### Log entry, crystals that contain hafnium: degree of spin polarisation near the Fermi level, net spin moment per atom and density of states near the Fermi level

What follows are 13 crystals that contain hafnium with their degree of spin polarisation near the Fermi level, net spin moment per atom and density of states near the Fermi level. Every value comes from our own PBE calculations in VASP.

<table>
<tr><th>crystal</th><th>degree of spin polarisation (%)</th><th>net moment per atom (μB)</th><th>DOS within 0.2 eV of the Fermi level (states/eV per atom)</th></tr>
<tr><td>Hf2CoNi3Si4 (P-4m2)</td><td>1.05</td><td>0.07</td><td>0.572</td></tr>
<tr><td>Hf2Ti2VSi3 (Pm)</td><td>2.38</td><td>0.08</td><td>0.679</td></tr>
<tr><td>BaHfTi2O6 (P4/mmm)</td><td>3.94</td><td>0.01</td><td>0.490</td></tr>
<tr><td>Hf2TiVN4 (Cmmm)</td><td>6.09</td><td>0.13</td><td>0.406</td></tr>
<tr><td>Hf4CoCu (C2/m)</td><td>6.58</td><td>0.12</td><td>0.769</td></tr>
<tr><td>Hf2CoPd3Si4 (C222)</td><td>7.43</td><td>0.08</td><td>0.480</td></tr>
<tr><td>Hf3VCN3 (Amm2)</td><td>11.39</td><td>0.12</td><td>0.364</td></tr>
<tr><td>HfTiVN3 (Imm2)</td><td>15.33</td><td>0.17</td><td>0.518</td></tr>
<tr><td>HfTiCoSi2 (I-4m2)</td><td>36.33</td><td>0.25</td><td>0.797</td></tr>
<tr><td>HfFeGe (P-62m)</td><td>40.57</td><td>0.28</td><td>0.656</td></tr>
<tr><td>ZrHf2CrC4 (C2/m)</td><td>49.53</td><td>0.21</td><td>0.344</td></tr>
<tr><td>HfVO4 (I-4m2)</td><td>98.60</td><td>0.17</td><td>0.583</td></tr>
<tr><td>Ca2HfRuO6 (C2/m)</td><td>99.86</td><td>0.20</td><td>0.321</td></tr>
</table>

Of all the entries, HfFeGe has the largest net spin moment per atom, at 0.28 μB, and BaHfTi2O6 has the smallest, at 0.01 μB. On the whole, the degree of spin polarisation near the Fermi level goes up as the net spin moment per atom goes up. Expect some exceptions. An exception to watch for is HfTiCoSi2. Its net spin moment per atom of 0.25 μB is above the 0.17 μB of HfVO4, and still its degree of spin polarisation near the Fermi level (36.33 %) is lower than that of HfVO4 (98.60 %).